Comparison of crystals that contain phosphorus by mean nearest-neighbour distance, band gap and density

The 6 crystals that contain phosphorus in the table were treated with HSE12s in VASP, and their mean nearest-neighbour distance, band gap and density are given as calculated. The mean atomic mass is not a calculated result but follows directly from the chemical formula.

```
crystal           mean atomic mass (u)  mean nearest-neighbour distance (Å)  band gap (eV)  density (g/cm³)
Zn2GeSnP4 (I-4)                   55.7                               2.3694          2.001              4.3
ZnBeGeSnP4 (I-4)                  48.7                               2.2814          1.750              4.1
Be2GeSnP4 (I-4)                   41.7                               2.2304          1.629              3.8
ScP (rock salt)                   38.0                               2.6572          0.000              3.4
TiP (rock salt)                   39.4                               2.4649          0.000              4.4
GaP (rock salt)                   50.3                               2.5525          0.000              5.0
```

Splitting the table into the 3 crystals that contain germanium and the rest gives a mean band gap of 1.793 eV for the first group and 0.000 eV for the second. Crystals with a larger band gap tend to have a smaller mean nearest-neighbour distance. The trend does not hold for Zn2GeSnP4 relative to Be2GeSnP4. The band gap is larger for Zn2GeSnP4 (2.001 eV) than for Be2GeSnP4 (1.629 eV), while the mean nearest-neighbour distance is larger for Zn2GeSnP4 (2.3694 Å) than for Be2GeSnP4 (2.2304 Å).